A table of films with (010) faces with ionisation energy, electron affinity and band gap

This table lists 12 films with (010) faces. For each one it gives the ionisation energy, electron affinity and band gap. All values were calculated with MS2 in VASP 6.6.1. We didn't relax the structures in this step. They'd been relaxed with r2SCAN before.

| crystal | crystal structure | film | ionisation energy (eV) | electron affinity (eV) | band gap (eV) |
|---|---|---|---|---|---|
| GeSnSb2Te5(010) | Cm | 12.4 Å | 4.6 | 4.0 | 0.6 |
| Al4Sb2AsP(010) | Cm | 10.4 Å | 5.2 | 4.4 | 0.8 |
| AlIn2SbAs2(010) | Imm2 | 8.6 Å | 4.8 | 4.0 | 0.8 |
| Tl3AsSe2S(010) | Cm | 14.4 Å | 4.7 | 3.5 | 1.2 |
| Al4AsP3(010) | Cm | 9.8 Å | 5.9 | 4.5 | 1.3 |
| TaVO5(010) | P2_1/m | 9.3 Å | 6.5 | 5.1 | 1.4 |
| Zn2SnO4(010) | Pbam | 14.6 Å | 6.3 | 4.7 | 1.5 |
| Ca2PbO4(010) | Pbam | 9.7 Å | 5.1 | 3.3 | 1.8 |
| NaNO2(010) | Imm2 | 8.1 Å | 6.5 | 4.3 | 2.3 |
| SiGeO4(010) | Cmmm | 12.3 Å | 8.0 | 5.2 | 2.8 |
| ZnWO4(010) | P2/c | 11.4 Å | 7.3 | 4.1 | 3.1 |
| NaMoO3F(010) | P2_1/m | 3.7 Å | 8.2 | 4.2 | 4.0 |

- Put the band gap next to the ionisation energy. Mostly, when one goes up, so does the other.
- Here's an exception. The band gap of Ca2PbO4(010), 1.8 eV, is larger than the 1.3 eV of Al4AsP3(010). Even so, the ionisation energy of Ca2PbO4(010) is lower: 5.1 eV, where Al4AsP3(010) has 5.9 eV.
- Split the table. The 7 crystals that contain oxygen have a mean band gap of 2.4 eV. The others have 0.9 eV.
- The band gap runs from 0.6 eV for GeSnSb2Te5(010) up to 4.0 eV for NaMoO3F(010).